### Crystals that contain germanium: mean nearest-neighbour distance, density, elastic constant C44 and elastic constant C11

This table collects 7 crystals that contain germanium together with their mean nearest-neighbour distance, density, elastic constant C44 and elastic constant C11. The values come from calculations with optB88-vdW, run in VASP 6.6.1.

| crystal | mean nearest-neighbour distance (Å) | density (g/cm³) | C44 (GPa) | C11 (GPa) |
|---|---|---|---|---|
| GeSn (zinc blende) | 2.70 | 5.26 | 34.4 | 70.9 |
| GeTe (R3m) | 2.86 | 5.84 | 26.2 | 85.4 |
| GeCO4 (I-4) | 1.47 | 3.69 | 51.3 | 116.4 |
| SiGe (zinc blende) | 2.42 | 3.83 | 65.8 | 126.6 |
| SiGe (wurtzite) | 2.42 | 3.83 | 44.4 | 157.6 |
| GeO2 (rutile) | 1.91 | 5.90 | 132.8 | 269.7 |
| WSiGe (I4mm) | 2.65 | 10.67 | 153.2 | 346.2 |

Of all the crystals in the table, WSiGe has the highest elastic constant C11, 346.2 GPa, and GeSn has the lowest, 70.9 GPa. There is a tendency here: a higher elastic constant C44 usually goes along with a higher elastic constant C11. GeSn and GeTe go against this. With 34.4 GPa, GeSn has the higher elastic constant C44 (for GeTe it is 26.2 GPa), but the elastic constant C11 of GeSn, 70.9 GPa, is lower than that of GeTe, 85.4 GPa.